# Films that contain antimony: surface energy, band gap and electron affinity

The surface energy, band gap and electron affinity in this table came from PBEsol calculations run in VASP 6.6.1, one for each of the 9 films that contain antimony.

```
crystal             crystal structure    film  surface energy (J/m²)  band gap (eV)  electron affinity (eV)
LaSb(110)                   rock salt   4.6 Å                   0.91           0.77                     3.2
SrHfSb2(11-20)                   R-3m   4.2 Å                   0.69           0.86                     3.5
GaIn2SbAs2(010)                    Cm   8.6 Å                   0.49           0.89                     3.9
Sb4AsPS4(010)                      Cm   3.9 Å                   0.34           1.28                     4.1
AlIn2Sb2P(010)                   Imm2  11.0 Å                   0.56           0.25                     4.3
In6SbAs2P3(10-10)                P31m  19.2 Å                   0.50           0.51                     4.3
Al2Ga2SbAs3(11-20)                R3m  10.2 Å                   0.67           0.47                     4.4
Ir2SbAsS2(001)                   P2_1   5.9 Å                   1.29           0.40                     4.5
LaSbTe(101)                    P4/nmm   7.9 Å                   0.70           0.24                     4.7
```

When we lined up band gap against electron affinity, the crystals with a larger band gap mostly had a smaller electron affinity, though not in every case. One exception was Sb4AsPS4(010) against LaSb(110). Sb4AsPS4(010) had the larger band gap (1.28 eV against 0.77 eV), yet its electron affinity was larger, 4.1 eV against 3.2 eV. For band gap, the range ran from 0.24 eV for LaSbTe(101) up to 1.28 eV for Sb4AsPS4(010).